## Minimum direct gap, electron affinity and ionisation energy of films with (100) faces that contain oxygen

For 12 films with (100) faces that contain oxygen, minimum direct gap, electron affinity and ionisation energy were calculated with HSE06, using VASP 6.6.1. The results are collected below. The geometries come from a prior relaxation with PBE.

| crystal | crystal structure | film | minimum direct gap (eV) | electron affinity (eV) | ionisation energy (eV) |
|---|---|---|---|---|---|
| GeSnO4(100) | Pmn2_1 | 9.3 Å | 1.9 | 6.05 | 7.9 |
| PbSbBrO2(100) | I4mm | 5.9 Å | 2.1 | 3.99 | 5.9 |
| NbCuO3(100) | C2/m | 5.1 Å | 3.1 | 3.82 | 6.9 |
| Ga3InO6(100) | – | 12 Å, In at the surface | 3.6 | 4.22 | 7.8 |
| TiO2(100) | I4_1/amd | 5.7 Å | 4.1 | 4.26 | 8.0 |
| Zr2Ti2SO7(100) | – | 8 Å, S at the surface | 4.2 | 3.99 | 8.2 |
| GeO2(100) | rutile | 4.5 Å | 4.3 | 5.79 | 9.9 |
| TiSnO4(100) | I-4m2 | 7.8 Å | 4.5 | 4.06 | 8.2 |
| ZrHfTi2O8(100) | I-4m2 | 10.2 Å | 4.6 | 3.54 | 8.1 |
| Zr3Hf2O10(100) | – | 9 Å, Hf at the surface | 4.7 | 1.64 | 6.1 |
| SrZrO3(100) | Pnma | 11.8 Å | 5.1 | 1.67 | 6.8 |
| YTaO4(100) | I-4m2 | 4.0 Å | 6.3 | 2.21 | 8.1 |

For most crystals, the larger the electron affinity, the smaller the minimum direct gap. GeO2(100) and PbSbBrO2(100) go against this. GeO2(100) has the larger electron affinity (5.79 eV against 3.99 eV), yet its minimum direct gap, 4.3 eV, is larger than that of PbSbBrO2(100), 2.1 eV. For PbSbBrO2(100) the electron affinity is 3.99 eV, for TiSnO4(100) it is 4.06 eV, almost the same. The minimum direct gap, by contrast, is 2.1 eV for PbSbBrO2(100) and 4.5 eV for TiSnO4(100). At 6.05 eV, the electron affinity of GeSnO4(100) is the largest in the table. At 1.64 eV, that of Zr3Hf2O10(100) is the smallest.